The following 8 crystals of three elements were calculated with PBEsol. The program was VASP 6.6.1. The table shows their effective electron mass, volume per atom and effective hole mass. The mean atomic mass in the table was not computed. It is fixed by the chemical formula.

```
crystal,structure,electron mass (mₑ),volume per atom (Å³),hole mass (mₑ),mean atomic mass (u)
CaMg3H8,Immm,0.609,11.23,0.8,10.1
Li8Se3S,Pm-3m,0.370,16.90,0.6,27.0
AlInP2,F-43m,0.271,22.81,0.3,50.9
NaAuO2,Cmcm,0.734,14.86,2.0,63.0
K3LiI4,Pm-3m,0.368,39.69,0.9,79.0
NaTlO,P6_3mc,0.257,19.79,1.5,81.1
Zn3Te2Se,Imm2,0.084,26.00,0.2,88.4
HgPbSe2,P3m1,0.124,33.35,0.5,141.4
```

Crystals with a larger volume per atom tend to have a higher mean atomic mass as well. The rule is not strict. Not every pair follows this. K3LiI4 has a volume per atom of 39.69 Å³, and Zn3Te2Se one of 26.00 Å³. The mean atomic mass of K3LiI4 is lower, however, at 79.0 u compared with 88.4 u. The volume per atom spans a range from 11.23 Å³ for CaMg3H8 to 39.69 Å³ for K3LiI4.